The table below lists the outward shift of the neighbours, maximum shift of a host atom and density of states near the Fermi level of 8 point defects in crystals that contain lithium, as calculated with PBEsol in SIESTA.

| crystal | crystal structure | defect | mean outward shift of neighbours (Å) | max. shift of a host atom (Å) | DOS within 0.4 eV of the Fermi level (states/eV per atom) |
|---|---|---|---|---|---|
| LiInO | P4/mmm | O vacancy, −1.5% biaxial strain in the (001) plane, cell of 23 atoms | 0.15 | 0.2 | 0.171 |
| Li3Au | Fm-3m | Li-on-Au antisite, cell of 32 atoms | 0.09 | 0.1 | 0.341 |
| Li3Ag | Fm-3m | Li-on-Ag antisite, cell of 32 atoms | 0.07 | 0.1 | 0.373 |
| LiZn2Au | Heusler | Au-on-Li antisite, cell of 32 atoms | 0.02 | 0.0 | 0.257 |
| Li2AuGe | F-43m | Au-on-Li antisite (next to 4 Ge and 4 Li), cell of 32 atoms | 0.00 | 0.1 | 0.232 |
| Li3Sb | Cu3Au type | Li vacancy (site 2 of 2), cell of 31 atoms | -0.02 | 0.2 | 0.404 |
| Li5Tl2 | R-3m | Li vacancy (site 2 of 3), cell of 27 atoms | -0.05 | 0.2 | 0.370 |
| Li | bcc | Li vacancy, cell of 53 atoms | -0.20 | 0.2 | 0.479 |

The outward shift of the neighbours tends to decrease as the density of states near the Fermi level increases. Crystals whose density of states near the Fermi level is higher mostly show a smaller outward shift of the neighbours. One exception is the Li-on-Au antisite in Li3Au, compared with the Au-on-Li antisite in Li2AuGe. Although the density of states near the Fermi level of the Li-on-Au antisite in Li3Au is higher (0.341 states/eV per atom against 0.232 states/eV per atom), its outward shift of the neighbours (0.09 Å) is larger than that of the Au-on-Li antisite in Li2AuGe (0.00 Å). The highest density of states near the Fermi level in the table belongs to the Li vacancy in Li (0.479 states/eV per atom). The lowest belongs to the O vacancy in LiInO (0.171 states/eV per atom).